### Computed distance to the site's neighbours and change in volume per atom for cadmium-doped crystals

Using SevenNet-l3i5+D3(BJ) as implemented in SevenNet, we computed the distance to the site's neighbours and change in volume per atom of 8 cadmium-doped crystals. The table below summarizes these values.

```
crystal	crystal structure	defect	mean distance to neighbours (Å)	change in volume (%)
Al3GaO6	R3	Cd-doped, cell of 40 atoms	2.23	3.32
NaSrIn3P4	P-43m	Cd-doped, cell of 36 atoms	2.56	0.41
ScAlO3	R3c	Cd-doped, cell of 40 atoms	2.22	4.84
GaAlN2	R3m	Cd-doped, cell of 28 atoms	2.21	3.47
AlGa5P6	P3m1	Cd-doped, cell of 48 atoms	2.50	0.87
SrCO3	R-3c	Cd-doped, cell of 40 atoms	2.37	-2.72
GaIn3Se2S2	P3m1	Cd-doped, cell of 32 atoms	2.61	0.10
ScAlGaInO6	R3	Cd-doped, cell of 40 atoms	2.25	3.66
```

Of all the entries, Cd-doped ScAlO3 reaches the largest change in volume per atom, 4.84 %, whereas Cd-doped SrCO3 shows the smallest, -2.72 %. In general, the distance to the site's neighbours is smaller where the change in volume per atom is larger, although the trend is not strict. The trend does not hold for Cd-doped NaSrIn3P4 and Cd-doped SrCO3. Although the change in volume per atom of Cd-doped NaSrIn3P4, 0.41 %, is larger than that of Cd-doped SrCO3, -2.72 %, its distance to the site's neighbours is larger, at 2.56 Å against 2.37 Å. The 5 crystals that contain aluminium have a mean change in volume per atom of 3.23 %, while the others average -0.74 %.